# A table of Poisson's ratio and Young's modulus for crystals of three elements

Collected here are the Poisson's ratio and Young's modulus of 6 crystals of three elements, as obtained from PET-OMAD-S calculations in UPET.

| crystal | structure | Poisson's ratio | Young's modulus (GPa) |
|---|---|---|---|
| ScTi2B6 | R-3m | 0.097 | 490.36 |
| Mo2AsN | P-6m2 | 0.293 | 315.61 |
| Hf5SiN8 | F-43m | 0.298 | 275.66 |
| TaAgO3 | R-3c | 0.332 | 193.98 |
| Cd2SeS | Cm | 0.372 | 42.49 |
| NaLi3S2 | Pn-3m | 0.316 | 40.30 |

At one end of the range lies Cd2SeS, with a Poisson's ratio of 0.372. At the other lies ScTi2B6, with 0.097. In most cases, a crystal with a higher Young's modulus has a lower Poisson's ratio. For TaAgO3 and NaLi3S2 the tendency does not hold. With 193.98 GPa, the Young's modulus of TaAgO3 is higher than the 40.30 GPa of NaLi3S2, yet its Poisson's ratio, 0.332, is higher than 0.316.